Calculations with PW91 in SIESTA gave the net spin moment per atom and density of states near the Fermi level of 8 crystals that contain vanadium, which the table reports. All calculations start from structures relaxed earlier with PBE. The mean atomic mass requires no calculation. It is fixed by the formula.

```
crystal  structure  net moment per atom (μB)  DOS within 0.2 eV of the Fermi level (states/eV per atom)  mean atomic mass (u)
V6AuSi        Pm-3                     0.000                                                      1.822                    66
V6NiSi        Pm-3                     0.001                                                      1.779                    49
TaVSe5        I4mm                     0.130                                                      0.530                    90
TiVO4        I-4m2                     0.166                                                      0.527                    27
TiVO4         Cmmm                     0.166                                                      0.494                    27
TaVO4         Cmmm                     0.333                                                      0.511                    49
VO2         rutile                     0.333                                                      0.507                    28
VWO4          Cmmm                     0.352                                                      0.418                    50
```

The density of states near the Fermi level ranges from 0.418 states/eV per atom for VWO4 to 1.822 states/eV per atom for V6AuSi. Ordering the crystals by density of states near the Fermi level shows that the net spin moment per atom is generally smaller where the density of states near the Fermi level is higher. Compared with TiVO4 (Cmmm), TaVO4 has a higher density of states near the Fermi level (0.511 states/eV per atom against 0.494 states/eV per atom) but a net spin moment per atom that is larger (0.333 μB against 0.166 μB). This pair runs against the tendency.